All values in the table are calculated results: the volume per atom, band gap and formation energy of 11 crystals that contain lead, obtained with PBE in VASP.

\begin{tabular}{lrrr}
\hline
crystal & volume per atom (Å³) & band gap (eV) & formation energy (eV/atom) \\
\hline
PtMoPb2H12 (C2/m) & 11.86 & 0.000 & 0.325 \\
AgAuPb2 (Heusler) & 24.51 & 0.000 & 0.034 \\
YCoPb5 (P4/mmm) & 26.91 & 0.000 & 0.000 \\
PbBi2Te4 (I-4m2) & 37.22 & 0.000 & -0.165 \\
SrZnPdPb2 (I-4m2) & 26.95 & 0.000 & -0.309 \\
ZnPb3Te3Se (R3m) & 40.27 & 0.627 & -0.325 \\
CdSnPb4Te6 (P-3m1) & 33.80 & 0.545 & -0.367 \\
TaPb2AsS6 (C2/m) & 23.09 & 0.421 & -0.438 \\
BaMn2PbO6 (P-6m2) & 13.62 & 0.314 & -1.850 \\
SrMgNb2Pb2O9 (P-3m1) & 13.37 & 2.780 & -2.400 \\
HfPbO3 (Cmcm) & 14.13 & 2.228 & -2.582 \\
\hline
\end{tabular}

The 3 crystals that contain oxygen have a mean band gap of 1.774 eV, compared with 0.199 eV for the others. When we compare the formation energy with the band gap, we see that a higher formation energy usually comes with a smaller band gap. ZnPb3Te3Se and BaMn2PbO6 depart from this pattern. The formation energy is higher for ZnPb3Te3Se (-0.325 eV/atom) than for BaMn2PbO6 (-1.850 eV/atom), yet the band gap of ZnPb3Te3Se, at 0.627 eV, is larger than the 0.314 eV found for BaMn2PbO6. We should keep in mind that PBE usually overestimates volumes slightly, and so underestimates densities slightly.